Ionisation energy, electron affinity and band gap of films that contain sodium: calculated values

We calculated the ionisation energy, electron affinity and band gap of 11 films that contain sodium with LDA, using Quantum ESPRESSO 7.5, and collected the results in the table below. All calculations used structures previously relaxed with PBEsol.

| crystal | crystal structure | film | ionisation energy (eV) | electron affinity (eV) | band gap (eV) |
|---|---|---|---|---|---|
| NaAsF6(001) | – | 8 Å, F at the surface | 10.2 | 5.11 | 5.07 |
| NaBr(110) | rock salt | 12.6 Å | 6.2 | 2.73 | 3.45 |
| NaSi2N3(110) | Cmc2_1 | 14.3 Å | 4.7 | 1.56 | 3.19 |
| NaAsBrF5(001) | – | 8 Å, Br at the surface | 7.6 | 4.85 | 2.74 |
| NaYSO(11-20) | P3m1 | 4.2 Å | 5.1 | 2.53 | 2.59 |
| NaHO(010) | P2_1/m | 10.1 Å | 4.3 | 1.75 | 2.56 |
| NaAgH2F4(010) | C2/m | 8.8 Å | 6.1 | 3.57 | 2.51 |
| Na2O(111) | antifluorite | 16.0 Å | 3.4 | 1.70 | 1.71 |
| NaSbTeSe(11-20) | R3m | 10.6 Å | 4.8 | 4.06 | 0.78 |
| NaGaTe2(101) | I4/mcm | 15.5 Å | 5.0 | 4.46 | 0.58 |
| Na3Sb(0001) | P6_3/mmc | 4.7 Å | 3.0 | 2.42 | 0.54 |

The largest electron affinity in the table was found for NaAsF6(001), at 5.11 eV, and the smallest for NaSi2N3(110), at 1.56 eV. Crystals with a higher ionisation energy mostly showed a larger electron affinity as well. The comparison of NaBr(110) with NaGaTe2(101) ran counter to this: an ionisation energy of 6.2 eV against 5.0 eV came with an electron affinity of 2.73 eV against 4.46 eV, so the electron affinity of NaBr(110) was smaller. NaSi2N3(110) and Na3Sb(0001) formed a further exception: the ionisation energy of NaSi2N3(110) was higher (4.7 eV against 3.0 eV), whereas its electron affinity was smaller (1.56 eV against 2.42 eV). Despite a similar ionisation energy, 5.1 eV for NaYSO(11-20) and 5.0 eV for NaGaTe2(101), their electron affinity differed markedly, at 2.53 eV and 4.46 eV. The mean electron affinity was 4.51 eV among the 3 crystals that contain fluorine and 2.65 eV among the others.